**Calculated maximum gap near the Fermi level and change in volume per atom for gallium-doped crystals that contain carbon**

For 9 gallium-doped crystals that contain carbon, maximum gap near the Fermi level and change in volume per atom were calculated with PBEsol in VASP. The table sums up what came out.

| crystal | crystal structure | defect | max. gap near the Fermi level (eV) | change in volume (%) |
|---|---|---|---|---|
| HfSiC2 | P3m1 | Ga-doped, cell of 36 atoms | 0.578 | 1.0 |
| Mg2C | antifluorite | Ga-doped, cell of 24 atoms | 0.691 | −1.1 |
| SiC | Imm2 | Ga-doped, −3% biaxial strain in the (110) plane, cell of 32 atoms | 0.720 | 0.8 |
| HfTiSi2C4 | P3m1 | Ga-doped, cell of 32 atoms | 0.888 | 1.1 |
| Si3SnC4 | P3m1 | Ga-doped, −1.5% biaxial strain in the (0001) plane, cell of 32 atoms | 0.914 | −0.4 |
| Si3Sn2C5 | R3m | Ga-doped, cell of 30 atoms | 1.017 | 1.0 |
| ZnCO3 | R-3c | Ga-doped, cell of 40 atoms | 2.772 | 1.2 |
| C | diamond | Ga-doped, +0.5% biaxial strain in the (111) plane, cell of 32 atoms | 3.124 | 2.3 |
| CO2 | P3_121 | Ga-doped, cell of 27 atoms | 5.941 | 10.4 |

Sorting by maximum gap near the Fermi level mostly sorts by change in volume per atom as well: crystals with a larger maximum gap near the Fermi level generally show a larger change in volume per atom. Ga-doped Si3SnC4 and Ga-doped HfSiC2 are a case where it does not hold. Ga-doped Si3SnC4 has 0.914 eV for maximum gap near the Fermi level and Ga-doped HfSiC2 has 0.578 eV, yet the change in volume per atom of Ga-doped Si3SnC4 is smaller, at −0.4 % against 1.0 %. For change in volume per atom, the range runs from −1.1 % for Ga-doped Mg2C up to 10.4 % for Ga-doped CO2.